Calculated band gap, ionisation energy and electron affinity in films with (10-10) faces that contain selenium

The table lists band gap, ionisation energy and electron affinity for 16 films with (10-10) faces that contain selenium. All values were calculated with HSE06 in VASP. The structures used here come from an earlier relaxation with PBEsol.

```json
[
  {"crystal": "HgSe(10-10)", "crystal structure": "wurtzite", "film": "15.1 Å", "band gap (eV)": 0.8, "ionisation energy (eV)": 5.7, "electron affinity (eV)": 4.9},
  {"crystal": "Zn3Se2S(10-10)", "crystal structure": "–", "film": "10 Å, S at the surface", "band gap (eV)": 3.1, "ionisation energy (eV)": 6.5, "electron affinity (eV)": 3.4},
  {"crystal": "Zn3TeSe2(10-10)", "crystal structure": "–", "film": "10 Å, Te at the surface", "band gap (eV)": 2.1, "ionisation energy (eV)": 5.3, "electron affinity (eV)": 3.2},
  {"crystal": "ZnHgSe2(10-10)", "crystal structure": "P6_3mc", "film": "10.8 Å", "band gap (eV)": 1.3, "ionisation energy (eV)": 5.8, "electron affinity (eV)": 4.5},
  {"crystal": "Sn3Te2Se(10-10)", "crystal structure": "P-3m1", "film": "15.1 Å", "band gap (eV)": 0.3, "ionisation energy (eV)": 4.4, "electron affinity (eV)": 4.1},
  {"crystal": "SnPb2Te2Se(10-10)", "crystal structure": "P-3m1", "film": "15.4 Å", "band gap (eV)": 0.8, "ionisation energy (eV)": 4.6, "electron affinity (eV)": 3.8},
  {"crystal": "MgZnSe2(10-10)", "crystal structure": "P6_3mc", "film": "3.5 Å", "band gap (eV)": 3.6, "ionisation energy (eV)": 6.6, "electron affinity (eV)": 3.0},
  {"crystal": "ZnSe(10-10)", "crystal structure": "–", "film": "10 Å, Se at the surface", "band gap (eV)": 2.8, "ionisation energy (eV)": 6.2, "electron affinity (eV)": 3.4},
  {"crystal": "Sn3Se2S(10-10)", "crystal structure": "P-3m1", "film": "7.2 Å", "band gap (eV)": 1.1, "ionisation energy (eV)": 5.3, "electron affinity (eV)": 4.1},
  {"crystal": "Cd4TeSe3(10-10)", "crystal structure": "–", "film": "15 Å, Te at the surface", "band gap (eV)": 1.4, "ionisation energy (eV)": 5.6, "electron affinity (eV)": 4.1},
  {"crystal": "Sn2PbSe2S(10-10)", "crystal structure": "P-3m1", "film": "3.6 Å", "band gap (eV)": 0.7, "ionisation energy (eV)": 4.8, "electron affinity (eV)": 4.1},
  {"crystal": "ZnBe3Cd2Te3Se3(10-10)", "crystal structure": "P31m", "film": "18.3 Å", "band gap (eV)": 2.5, "ionisation energy (eV)": 5.9, "electron affinity (eV)": 3.3},
  {"crystal": "Pb6SeS5(10-10)", "crystal structure": "P-3m1", "film": "7.3 Å", "band gap (eV)": 1.5, "ionisation energy (eV)": 5.5, "electron affinity (eV)": 4.0},
  {"crystal": "Zn3Se2O(10-10)", "crystal structure": "–", "film": "10 Å, O at the surface", "band gap (eV)": 2.2, "ionisation energy (eV)": 6.0, "electron affinity (eV)": 3.9},
  {"crystal": "Cd3TeSe2(10-10)", "crystal structure": "–", "film": "11 Å, Te at the surface", "band gap (eV)": 1.6, "ionisation energy (eV)": 5.5, "electron affinity (eV)": 4.0},
  {"crystal": "CdSe(10-10)", "crystal structure": "–", "film": "15 Å, Se at the surface", "band gap (eV)": 2.0, "ionisation energy (eV)": 6.2, "electron affinity (eV)": 4.3}
]
```

The ionisation energy is highest for MgZnSe2(10-10) (6.6 eV). It is lowest for Sn3Te2Se(10-10) (4.4 eV). The ionisation energy and the band gap tend to rise together in this table. Compare ZnHgSe2(10-10) with Zn3TeSe2(10-10). The ionisation energy of ZnHgSe2(10-10) is higher: 5.8 eV against 5.3 eV. The band gap of ZnHgSe2(10-10) is smaller: 1.3 eV against 2.1 eV. Split the table by whether the crystals contain tin. The 4 that do have a mean ionisation energy of 4.8 eV. The others have a mean of 5.9 eV.